Computed band gap and volume per atom for crystals that contain cadmium

The table that follows gathers 10 crystals that contain cadmium together with their band gap and volume per atom. The values are not measured but calculated, with LDA as implemented in SIESTA.

<table>
<tr><th>crystal</th><th>band gap (eV)</th><th>volume per atom (Å³)</th></tr>
<tr><td>CdCl2 (Pnnm)</td><td>2.744</td><td>23.0</td></tr>
<tr><td>Sc2Cd3SnO8 (Cm)</td><td>1.084</td><td>13.4</td></tr>
<tr><td>MgZn2CdO4 (Amm2)</td><td>0.782</td><td>13.0</td></tr>
<tr><td>CdRh2O4 (spinel)</td><td>0.771</td><td>11.7</td></tr>
<tr><td>ZnCd2Se3 (I-4m2)</td><td>0.727</td><td>25.1</td></tr>
<tr><td>CdTe (P6_3mc)</td><td>0.724</td><td>33.2</td></tr>
<tr><td>MgCdSe2 (P-3m1)</td><td>0.703</td><td>21.1</td></tr>
<tr><td>Cd5TeSe2S2 (I-4m2)</td><td>0.511</td><td>27.1</td></tr>
<tr><td>Cd3Hg2Se5 (I-4m2)</td><td>0.000</td><td>27.8</td></tr>
<tr><td>ZnCdTeSe (P3m1)</td><td>0.000</td><td>27.6</td></tr>
</table>

The volume per atom ranges from 11.7 Å³ for CdRh2O4 to 33.2 Å³ for CdTe. A larger volume per atom goes, in most cases, with a smaller band gap. Consider CdCl2 and CdRh2O4. The volume per atom is 23.0 Å³ for CdCl2 and 11.7 Å³ for CdRh2O4, so CdCl2 has the larger volume per atom. Its band gap, however, is larger: 2.744 eV, as against 0.771 eV. Averaged over the 3 crystals that contain oxygen, the volume per atom is 12.7 Å³. For the remaining crystals the mean is 26.4 Å³.